Listed below are 12 crystals that contain mercury together with their mean nearest-neighbour distance and effective electron mass. All values were calculated with r2SCAN using the unnamed plane-wave code.

| crystal | structure | mean nearest-neighbour distance (Å) | electron mass (mₑ) |
|---|---|---|---|
| Cd5HgTe4Se2 | P3m1 | 2.7566 | 0.1 |
| ZnCd2HgSe4 | Cm | 2.5578 | 0.1 |
| Mg4CdHg5Te10 | C2 | 2.8151 | 0.1 |
| Cd5HgSe3S3 | P3m1 | 2.5903 | 0.1 |
| Mg2CdHgTe4 | P3m1 | 2.8176 | 0.1 |
| MgIn4HgS8 | F-43m | 2.5473 | 0.1 |
| Zn2CdHgS4 | P3m1 | 2.4043 | 0.1 |
| Mg2ZnHgTe2S2 | Fmm2 | 2.5019 | 0.2 |
| MgHgS2 | Cm | 2.4766 | 0.2 |
| ZnCd3Hg2O6 | Cm | 2.1060 | 0.2 |
| Li2HgSiSe4 | Aem2 | 2.3850 | 0.3 |
| HgP4 | P2_1/c | 2.2442 | 0.3 |

Of all crystals in the table, ZnCd3Hg2O6 has the smallest mean nearest-neighbour distance (2.1060 Å) and Mg2CdHgTe4 the largest (2.8176 Å). A tendency can be seen for the mean nearest-neighbour distance to be smaller in crystals whose effective electron mass is larger. Mg2ZnHgTe2S2 and Zn2CdHgS4 go against this. Although the effective electron mass of Mg2ZnHgTe2S2 (0.2 mₑ) is larger than that of Zn2CdHgS4 (0.1 mₑ), a larger mean nearest-neighbour distance is obtained for Mg2ZnHgTe2S2: 2.5019 Å against 2.4043 Å.